### Calculated values: formation energy, band gap and effective electron mass of crystals that contain zinc

In the following table, 12 crystals that contain zinc are compared by their formation energy, band gap and effective electron mass, as calculated with PBEsol in GPAW.

```
crystal,formation energy (eV/atom),band gap (eV),electron mass (mₑ)
Zn4SiGeO8 (I-4),-1.8036,2.30,0.29
Zn6WMoN8 (Pm),-0.2965,2.20,1.45
ZrZnAl2N4 (Pm),-1.1193,2.44,0.35
MgZnSnSe4 (I-4),-0.6470,1.19,0.16
Lu2ZnO4 (I4/mmm),-2.5948,0.44,0.33
Zn2BeSeS2 (P3m1),-0.7992,1.95,0.18
Zn2HgSe2S (I-4m2),-0.5429,0.41,0.05
Zn5PbSe6 (P3m1),-0.5738,0.49,0.74
Cs6ZnSnS6 (Cm),-1.0842,1.94,0.42
Mg2Zn3CdO6 (Cm),-1.7642,1.06,0.19
CaMgZn2Sn2Se8 (C2),-0.7044,1.30,0.19
MgZn8SnO10 (P-4),-1.5120,0.69,0.43
```

Within this set, the band gap does not follow the effective electron mass in any recognizable way. Among these crystals, ZrZnAl2N4 shows the largest band gap (2.44 eV), while Zn2HgSe2S shows the smallest (0.41 eV).